**Results of a calculation of lattice parameter a and formation energy for crystals of the Cu3Au type**

The following table gives calculated values of lattice parameter a and formation energy for 12 crystals of the Cu3Au type. The calculations were carried out in UPET at the PET-OMAD-S level. The mean atomic mass is included for comparison. It follows from the formula and is not an outcome of the calculations.

```
crystal  a (Å)  mean atomic mass (u)  formation energy (eV/atom)
Sn3Pb     4.78                   141                       0.001
Pd3Ru     3.84                   105                       0.221
MgNb3     4.16                    76                       0.260
Al3In     4.21                    49                       0.132
Sr3La     5.70                   100                       0.223
LaPd3     4.13                   115                      -0.675
Al3Ir     3.85                    68                      -0.457
Nb3Si     4.03                    77                      -0.275
Nb3Pb     4.21                   121                       0.151
AlIn3     4.55                    93                       0.111
In3Rh     4.26                   112                       0.002
CaLi3     4.71                    15                       0.053
```

Within the table, Sr3La has the largest lattice parameter a, at 5.70 Å, while Pd3Ru has the smallest, at 3.84 Å. Sorting the crystals by formation energy does not bring their lattice parameter a into any recognizable order. With formation energy values of 0.221 eV/atom and 0.223 eV/atom, Pd3Ru and Sr3La are nearly equal in this respect, while their lattice parameter a values, 3.84 Å and 5.70 Å, are clearly apart.